## Selenium-doped crystals, change in volume per atom and maximum gap near the Fermi level

Listed below are change in volume per atom and maximum gap near the Fermi level of 7 selenium-doped crystals. All values were calculated with LDA using CP2K.

```
crystal,crystal structure,defect,change in volume (%),max. gap near the Fermi level (eV)
AlAs,wurtzite,"Se-doped, cell of 36 atoms",0.2,1.52
GaP,zinc blende,"Se-doped, cell of 32 atoms",1.1,1.28
ZnS,zinc blende,"Se-doped, cell of 32 atoms",1.0,1.99
AlCdBiTe,R3m,"Se-doped, cell of 28 atoms",-1.4,0.24
GeTe,R3m,"Se-doped, cell of 32 atoms",-0.9,0.38
Al2AsP,P3m1,"Se-doped, cell of 32 atoms",0.7,1.23
GeBi3SbTe7,P3m1,"Se-doped, cell of 36 atoms",-0.8,0.23
```

Of all entries, Se-doped ZnS has the largest maximum gap near the Fermi level (1.99 eV) and Se-doped GeBi3SbTe7 the smallest (0.23 eV). As a rule, though not in every case, the crystals with a larger change in volume per atom also have a larger maximum gap near the Fermi level. An exception is Se-doped GaP. Its change in volume per atom, 1.1 %, is larger than that of Se-doped AlAs, 0.2 %, but its maximum gap near the Fermi level, 1.28 eV, is smaller than the 1.52 eV of Se-doped AlAs. Mean maximum gap near the Fermi level: 0.28 eV for the 3 crystals that contain tellurium, 1.50 eV for the others.